Calculated effective electron mass and band gap for crystals of space group Pmm2

The rows hold 9 crystals of space group Pmm2. Their effective electron mass and band gap are calculated values, obtained with PBE in VASP. Mean atomic mass comes from the formula alone, not from the calculations. Whether each of these crystals can be made is not shown by such calculations. Some are purely hypothetical.

| crystal | electron mass (mₑ) | mean atomic mass (u) | band gap (eV) |
|---|---|---|---|
| SrCaZr2O6 | 0.66 | 40.61 | 3.360 |
| SrCaTi2O6 | 0.66 | 31.94 | 2.049 |
| SrCaHf2O6 | 0.65 | 58.07 | 3.705 |
| Si3SnO8 | 0.33 | 27.58 | 3.074 |
| MgCd2SnSe4 | 0.32 | 85.46 | 0.874 |
| Mg4PTe2Br | 0.20 | 57.91 | 1.299 |
| AlGaIn2P4 | 0.10 | 56.28 | 1.155 |
| Al5GaSb2As4 | 0.09 | 62.32 | 1.001 |
| Al5GaSb5As | 0.08 | 74.03 | 0.628 |

In effective electron mass, SrCaTi2O6 and SrCaHf2O6 are close, at 0.66 mₑ and 0.65 mₑ. In band gap they are far apart, at 2.049 eV and 3.705 eV. Crystals with a larger effective electron mass tend to have a larger band gap.

Exceptions exist. Take MgCd2SnSe4: its effective electron mass, 0.32 mₑ, is larger than that of AlGaIn2P4, 0.10 mₑ. Yet its band gap, 0.874 eV, is smaller than that of AlGaIn2P4, 1.155 eV. The 3 crystals that contain calcium have a mean effective electron mass of 0.66 mₑ. The others average 0.19 mₑ.